## Formation energy and minimum direct gap across crystals that contain titanium

Here are 18 crystals that contain titanium. We calculated their formation energy and minimum direct gap with PBE, using GPAW. One column doesn't come from the calculations: the mean atomic mass. You get that from the formula.

```json
[
  {"crystal": "TiTeO4", "structure": "Cmmm", "mean atomic mass (u)": 39.91, "formation energy (eV/atom)": -1.8561, "minimum direct gap (eV)": 1.0},
  {"crystal": "Ti3SnPb2O9", "structure": "P4/mmm", "mean atomic mass (u)": 54.71, "formation energy (eV/atom)": -2.2229, "minimum direct gap (eV)": 1.4},
  {"crystal": "TiSiC2", "structure": "Cm", "mean atomic mass (u)": 24.99, "formation energy (eV/atom)": -0.1206, "minimum direct gap (eV)": 1.0},
  {"crystal": "TiO2", "structure": "fluorite", "mean atomic mass (u)": 26.62, "formation energy (eV/atom)": -2.7296, "minimum direct gap (eV)": 1.8},
  {"crystal": "Zr2HfTiS8", "structure": "I-42m", "mean atomic mass (u)": 55.44, "formation energy (eV/atom)": -1.2816, "minimum direct gap (eV)": 0.7},
  {"crystal": "SrMgTi2O6", "structure": "I4mm", "mean atomic mass (u)": 30.37, "formation energy (eV/atom)": -2.9225, "minimum direct gap (eV)": 2.6},
  {"crystal": "HfTiGe2O8", "structure": "Cmmm", "mean atomic mass (u)": 41.63, "formation energy (eV/atom)": -2.3698, "minimum direct gap (eV)": 1.4},
  {"crystal": "HfTiO4", "structure": "Cmmm", "mean atomic mass (u)": 48.39, "formation energy (eV/atom)": -3.1863, "minimum direct gap (eV)": 2.2},
  {"crystal": "ZrTiSn2O6", "structure": "R3m", "mean atomic mass (u)": 47.25, "formation energy (eV/atom)": -2.3488, "minimum direct gap (eV)": 2.3},
  {"crystal": "Zr2HfTiO8", "structure": "Amm2", "mean atomic mass (u)": 44.73, "formation energy (eV/atom)": -3.2587, "minimum direct gap (eV)": 2.9},
  {"crystal": "La2TiPbO6", "structure": "R-3", "mean atomic mass (u)": 62.89, "formation energy (eV/atom)": -2.7691, "minimum direct gap (eV)": 2.2},
  {"crystal": "Zr2HfTiS8", "structure": "P-4m2", "mean atomic mass (u)": 55.44, "formation energy (eV/atom)": -1.2363, "minimum direct gap (eV)": 0.4},
  {"crystal": "TiSi2GeN4O2", "structure": "P1", "mean atomic mass (u)": 26.47, "formation energy (eV/atom)": -1.3134, "minimum direct gap (eV)": 2.7},
  {"crystal": "TiSi3O8", "structure": "C222", "mean atomic mass (u)": 21.68, "formation energy (eV/atom)": -2.5694, "minimum direct gap (eV)": 3.2},
  {"crystal": "ZrTiSi2O8", "structure": "P1", "mean atomic mass (u)": 26.94, "formation energy (eV/atom)": -2.9083, "minimum direct gap (eV)": 4.0},
  {"crystal": "CdTiO3", "structure": "R3c", "mean atomic mass (u)": 41.65, "formation energy (eV/atom)": -2.2156, "minimum direct gap (eV)": 2.6},
  {"crystal": "BaMgTi2O6", "structure": "Pmm2", "mean atomic mass (u)": 35.34, "formation energy (eV/atom)": -2.9044, "minimum direct gap (eV)": 3.0},
  {"crystal": "TiSnO4", "structure": "Cmmm", "mean atomic mass (u)": 38.43, "formation energy (eV/atom)": -2.3034, "minimum direct gap (eV)": 1.7}
]
```

Which crystal has the highest formation energy? That's TiSiC2, at −0.1206 eV/atom. The lowest belongs to Zr2HfTiO8, at −3.2587 eV/atom. Put the minimum direct gap next to the formation energy. Mostly, when one goes up, the other goes down. Here's an exception. The minimum direct gap of TiSi2GeN4O2, 2.7 eV, is larger than the 1.8 eV of TiO2. Even so, the formation energy of TiSi2GeN4O2 is higher: −1.3134 eV/atom, where TiO2 has −2.7296 eV/atom.